Calculated band gaps for crystals of space group I-4m2

Calculated with rVV10 in VASP: band gaps for 8 crystals of space group I-4m2. Mean atomic mass is taken from the formula alone.

| crystal | mean atomic mass (u) | band gap (eV) |
|---|---|---|
| Ti2SiGeO8 | 27 | 2.55 |
| Zr2SiGeO8 | 34 | 4.42 |
| SiGeSn2O8 | 39 | 1.12 |
| Hf2SiGeO8 | 49 | 4.38 |
| Ge2C | 52 | 0.00 |
| SiGe2 | 58 | 0.28 |
| Ge2Sn | 88 | 0.00 |
| GeSb2Se4 | 90 | 0.00 |

Down the group, band gap does not change in one direction: Ti2SiGeO8 2.55 eV, Zr2SiGeO8 4.42 eV, Hf2SiGeO8 4.38 eV. A higher mean atomic mass generally goes with a smaller band gap here, though not in every case. One exception: the mean atomic mass of Zr2SiGeO8 is higher than that of Ti2SiGeO8, 34 u against 27 u, yet its band gap, 4.42 eV, is larger than 2.55 eV.